**Crystals of space group Cm: maximum zone-centre phonon frequency without LO shift and density**

This table covers 15 crystals of space group Cm. It gives their maximum zone-centre phonon frequency without LO shift and density, calculated with MACE-MPA-0. The program was MACE. The mean atomic mass is not a calculated result. It follows from the formula.

| crystal | mean atomic mass (u) | max. phonon at Γ, no LO shift (cm⁻¹) | density (g/cm³) |
|---|---|---|---|
| Mg2GeS2O2 | 31.05 | 553 | 3.3 |
| BeCu3O4 | 32.96 | 634 | 5.4 |
| In2Ni3Sb2 | 92.75 | 216 | 8.4 |
| TaNb3V2C3 | 66.40 | 607 | 8.4 |
| HfTi2WO8 | 48.84 | 787 | 6.0 |
| MgCoGe2N4 | 35.57 | 785 | 4.6 |
| MnFe4Ni11 | 57.75 | 256 | 8.5 |
| Mg3BeO4 | 18.24 | 678 | 2.8 |
| Zr3Ti3CrN7 | 40.52 | 537 | 6.3 |
| ScAl3Ga2N6 | 29.12 | 716 | 4.2 |
| GeSnS2 | 63.86 | 245 | 4.6 |
| Hf5Se3S | 129.05 | 248 | 10.1 |
| Sn4Se3S5 | 72.67 | 290 | 4.8 |
| In4P3Cl3 | 65.86 | 445 | 4.1 |
| Ga3B3AsN5 | 32.21 | 1187 | 4.6 |

The density is highest for Hf5Se3S, 10.1 g/cm³, and lowest for Mg3BeO4, 2.8 g/cm³. As a rule, the mean atomic mass is higher where the density is higher. The rule is not strict.

An exception: BeCu3O4 has a higher density than In4P3Cl3 (5.4 g/cm³ against 4.1 g/cm³). Its mean atomic mass is lower all the same (32.96 u against 65.86 u). In4P3Cl3 has heavier atoms than BeCu3O4. Still, In4P3Cl3 is the less dense crystal. Its atoms take up more room: 26.4 Å³ against 10.2 Å³. That explains the result fully. Of the crystals listed, 3 contain magnesium. Mean density: 3.6 g/cm³. Mean for the remainder: 6.3 g/cm³.